**Computed volume per atom and formation energy for crystals that contain nickel**

We consider 14 crystals that contain nickel. Their volume per atom and formation energy were calculated at the PET-OMat-S level with UPET and are listed in the table. Unlike the other columns, the mean atomic mass is fixed by the formula and was not calculated.

```
crystal	volume per atom (Å³)	formation energy (eV/atom)	mean atomic mass (u)
NiP2 (Pnnm)	13.933	-0.403	40.2
NiCuSnBi (Pmm2)	19.480	-0.024	112.5
NiCu11 (P-6m2)	11.699	0.010	63.1
TiGaNi (P-62m)	13.919	-0.550	58.8
Fe2Ni2AsP (R-3m)	12.522	-0.270	55.8
Co2NiMo3 (Cmmm)	12.974	0.023	77.4
NiCu (R-3m)	11.165	0.009	61.1
NiSbTe4 (P2/m)	27.388	-0.095	115.1
In2Ni2Bi (P3m1)	19.921	-0.013	111.2
FeCo6Ni5 (P3m1)	10.856	-0.006	58.6
NiIr2RuSi8 (Cm)	14.991	-0.418	64.1
NiPdSi (Amm2)	12.989	-0.556	64.4
In2Ni3 (R-3m)	15.490	-0.134	81.1
Ti4NiPt3Si8 (Pm)	15.351	-0.500	66.3
```

The values of the volume per atom span a range between FeCo6Ni5, at 10.856 Å³, and NiSbTe4, at 27.388 Å³. The volume per atom and the mean atomic mass broadly rise together: a larger volume per atom usually goes with a higher mean atomic mass. An example that departs from the trend is NiP2. Its volume per atom of 13.933 Å³ lies above the 11.699 Å³ of NiCu11, yet its mean atomic mass is lower: 40.2 u against 63.1 u.